**Crystals that contain boron: density and mean nearest-neighbour distance**

This table contains calculated density and mean nearest-neighbour distance for 11 crystals that contain boron. Method: PBEsol. Program: VASP 6.6.1. The mean atomic mass follows directly from the formula of each crystal and is not a result of the calculations.

```
crystal	structure	density (g/cm³)	mean atomic mass (u)	mean nearest-neighbour distance (Å)
W2Mo2BP	P2_1	12.040	100.2	2.266
Pd2B	Pnnm	9.967	74.5	2.099
NbB	rock salt	7.195	51.9	2.287
Al3BAs4	Amm2	3.962	48.9	2.276
Fe6Si2B	P-62m	7.133	44.7	2.234
AlB4As5	R3m	4.847	44.5	2.101
InBPN	Cm	5.341	42.7	1.847
CuSiB	P6_3/mmc	4.868	34.1	2.184
TiB	P4/mmm	4.716	29.3	2.405
YScB2N4	P4/mmm	4.117	26.4	1.879
Al3BN4	P3m1	3.273	18.5	1.761
```

The density is highest for W2Mo2BP (12.040 g/cm³) and lowest for Al3BN4 (3.273 g/cm³). Crystals with a higher mean atomic mass tend to have a higher density.

Against the trend, Al3BAs4, although its mean atomic mass (48.9 u) is higher than that of CuSiB (34.1 u), has a density of 3.962 g/cm³, which is lower than the 4.868 g/cm³ of CuSiB. Al3BAs4 is less dense than CuSiB although its atoms are heavier. The reason is the volume per atom: 20.51 Å³ for Al3BAs4 against 11.65 Å³ for CuSiB. Mean density: 4.027 g/cm³ for the 3 crystals that contain aluminium, 6.922 g/cm³ for the rest. Not all of the crystals listed are necessarily obtainable, and calculations of this kind cannot decide this. Some exist only on paper.